For 12 crystals that contain zinc, the density, volume per atom and band gap were calculated with LDA, using CP2K. The results are given in the table below.

| crystal | structure | density (g/cm³) | volume per atom (Å³) | band gap (eV) |
|---|---|---|---|---|
| MgZnO2 | P-6m2 | 4.6 | 11.00 | 1.14 |
| Zn8SeS6O | F-43m | 4.7 | 18.07 | 0.47 |
| Zn2Sn2SbP3 | C2 | 5.1 | 23.51 | 0.40 |
| Zn2CdHgS4 | P3m1 | 5.5 | 21.47 | 0.63 |
| Zn2CdTe2S | Cm | 5.7 | 25.97 | 0.68 |
| Zn2SiGeN4 | Pc | 5.7 | 10.48 | 3.07 |
| Zn3Te2S | I4/mmm | 6.5 | 20.65 | 0.00 |
| Zn2Hg2Te3Se | Pm | 7.1 | 29.07 | 0.00 |
| YZn5 | P6/mmm | 7.3 | 15.69 | 0.00 |
| ZnPbSe2 | R-3m | 8.1 | 22.20 | 0.00 |
| ZnPbTe2 | R-3m | 8.2 | 26.84 | 0.00 |
| ZnNi3C | Pm-3m | 8.4 | 10.02 | 0.00 |

In most cases, a higher density goes together with a smaller band gap. Compare Zn2SiGeN4 and Zn8SeS6O: the density is higher for Zn2SiGeN4 (5.7 g/cm³ as opposed to 4.7 g/cm³), yet the band gap of Zn2SiGeN4 is larger, at 3.07 eV against 0.47 eV. The highest density in the table belongs to ZnNi3C (8.4 g/cm³), and the lowest belongs to MgZnO2 (4.6 g/cm³). Measured band gaps are usually larger than those calculated with LDA.